We computed Fermi velocity and density of states near the Fermi level with PBE in CP2K for 17 crystals of space group P-3m1, and the table gives the results. The crystal structures had been relaxed beforehand, using PBEsol. The mean atomic mass column is not a result of the calculations but follows from the formula.

```
crystal	mean Fermi velocity (×10⁵ m/s)	mean atomic mass (u)	DOS within 0.2 eV of the Fermi level (states/eV per atom)
LiTiTe2	2.921	77.5	0.45
VCrAs2	2.905	63.2	0.59
NbMoN2	6.230	54.2	0.38
Al2InPt	9.242	91.0	0.32
ZrTi	2.522	69.5	1.03
LiTiO2	4.382	21.7	0.35
LiTiSe2	3.453	53.2	0.57
VCrP2	3.085	41.2	0.47
PdPt2	3.573	165.5	1.78
Cu2Pd	7.248	77.8	0.41
WMoN2	7.452	77.0	0.43
Hf2CN	5.614	95.7	0.28
CrMoC2	2.904	43.0	0.45
CrCoTe2	4.115	91.5	0.36
LiTiS2	3.822	29.7	0.50
CuAuSn2	11.339	124.5	0.32
CrMoN2	4.435	44.0	0.66
```

Of all entries, CuAuSn2 has the highest Fermi velocity, at 11.339 ×10⁵ m/s, and ZrTi the lowest, at 2.522 ×10⁵ m/s. If you compare crystals two at a time, the one with the higher Fermi velocity mostly has the lower density of states near the Fermi level. Look at CrMoN2 and LiTiTe2 to see that the rule is not strict: CrMoN2 has a higher Fermi velocity (4.435 ×10⁵ m/s against 2.921 ×10⁵ m/s), but a higher density of states near the Fermi level (0.66 states/eV per atom against 0.45 states/eV per atom). Look at LiTiO2 4.382 ×10⁵ m/s, LiTiS2 3.822 ×10⁵ m/s, LiTiSe2 3.453 ×10⁵ m/s, LiTiTe2 2.921 ×10⁵ m/s: a single element moves down its group, and the Fermi velocity goes down every time. The 5 crystals that contain titanium have a mean Fermi velocity of 3.420 ×10⁵ m/s, and the others one of 5.678 ×10⁵ m/s.